Runs in UPET 0.3.1 with PET-OMAD-S gave the elastic constant C13, elastic constant C11, elastic constant C33 and elastic constant C12 of the 8 crystals that contain aluminium listed in the table.

```
crystal     structure  C13 (GPa)  C11 (GPa)  C33 (GPa)  C12 (GPa)
AlGa2InAs4      P-42m         47       88.1         90         46
Al2SbP           R-3m         58      129.2        120         55
LuYAl6         P4/mmm         39      136.9        136         35
AlGa4P5           R3m         41      147.2        156         50
Al3AsPN          P3m1         58      127.6        208         66
ScAl2GaN4        P3m1        112      297.4        290        122
LuZnAlC2        P-4m2         43      274.0        336         76
ScAlB2N4         P3m1        134      188.7        506        259
```

ScAl2GaN4 came out with the highest elastic constant C11 (297.4 GPa), while AlGa2InAs4 had the lowest elastic constant C11 (88.1 GPa). A higher elastic constant C33 tended to go with a higher elastic constant C11 in this table. Against this tendency, the elastic constant C11 of Al3AsPN (127.6 GPa) was lower than that of LuYAl6 (136.9 GPa), even though Al3AsPN had the higher elastic constant C33 (208 GPa against 136 GPa).